**Tabulated minimum direct gap and ionisation energy for films that contain magnesium**

The following table gives the calculated minimum direct gap and ionisation energy of 11 films that contain magnesium. The calculations were carried out with LDA in SIESTA 5.4.2. Prior to these calculations, the structures had been relaxed with r2SCAN.

\begin{tabular}{lrrrr}
\hline
crystal & crystal structure & film & minimum direct gap (eV) & ionisation energy (eV) \\
\hline
Sr4MgZnN4(100) & Cmmm & 5.4 Å & 0.3 & 2.6 \\
Mg2TaN3(010) & C2/m & 9.2 Å & 0.6 & 4.6 \\
MgPb3S4(10-10) & R-3m & 5.8 Å & 0.7 & 4.9 \\
MgZn2Cd3O6(10-10) & P31m & 15.2 Å & 0.7 & 5.8 \\
MgTe(001) & rock salt & 14.9 Å & 0.8 & 5.1 \\
MgCd4Te4S(010) & Cm & 6.9 Å & 1.8 & 5.7 \\
MgZn2Cd2Te5(11-20) & R3m & 8.9 Å & 1.8 & 5.5 \\
Mg2Zn2CdTe5(010) & Imm2 & 4.4 Å & 2.3 & 5.8 \\
Mg3HgSe2S2(11-20) & P3m1 & 4.1 Å & 2.6 & 6.0 \\
MgZn4S5(100) & Imm2 & 5.7 Å & 2.8 & 6.2 \\
MgHf2O5(001) & Cmcm & 15.5 Å & 4.1 & 5.6 \\
\hline
\end{tabular}

The highest ionisation energy in the table is found for MgZn4S5(100) (6.2 eV), and the lowest ionisation energy for Sr4MgZnN4(100) (2.6 eV). A tendency is seen for the minimum direct gap to increase with the ionisation energy: crystals with a higher ionisation energy mostly show a larger minimum direct gap. The tendency does not hold for MgZn2Cd3O6(10-10) and MgZn2Cd2Te5(11-20). Here MgZn2Cd3O6(10-10) has the higher ionisation energy (5.8 eV, against 5.5 eV for MgZn2Cd2Te5(11-20)), but its minimum direct gap, 0.7 eV, is smaller than the 1.8 eV found for MgZn2Cd2Te5(11-20).